Using PBEsol in the unnamed plane-wave code, the volume per atom, band gap and lattice parameter b were calculated for 6 crystals of space group Pnna, and these values make up the table below.

```json
[
  {"crystal": "GaCl2", "volume per atom (Å³)": 26.50, "band gap (eV)": 3.4, "b (Å)": 9.4619},
  {"crystal": "AlCl2", "volume per atom (Å³)": 27.82, "band gap (eV)": 3.2, "b (Å)": 9.5499},
  {"crystal": "NbBiO4", "volume per atom (Å³)": 13.81, "band gap (eV)": 3.0, "b (Å)": 11.6587},
  {"crystal": "NbSbO4", "volume per atom (Å³)": 13.60, "band gap (eV)": 2.5, "b (Å)": 11.8170},
  {"crystal": "InCl2", "volume per atom (Å³)": 30.59, "band gap (eV)": 2.5, "b (Å)": 9.8619},
  {"crystal": "NbAsO4", "volume per atom (Å³)": 13.28, "band gap (eV)": 2.4, "b (Å)": 11.6999}
]
```

The volume per atom ranges from 13.28 Å³ for NbAsO4, which has the smallest volume per atom, up to 30.59 Å³ for InCl2, which has the largest volume per atom. The lattice parameter b and the volume per atom appear to be inversely linked, since a larger lattice parameter b generally comes with a smaller volume per atom in this set. One exception can be seen when comparing InCl2 with GaCl2. Although InCl2 has the larger lattice parameter b (9.8619 Å against 9.4619 Å), its volume per atom of 30.59 Å³ is larger than that of GaCl2, which is 26.50 Å³. In the series AlCl2 27.82 Å³, GaCl2 26.50 Å³, InCl2 30.59 Å³, only one element changes as it moves down a group of the periodic table, but the volume per atom neither rises nor falls all the way.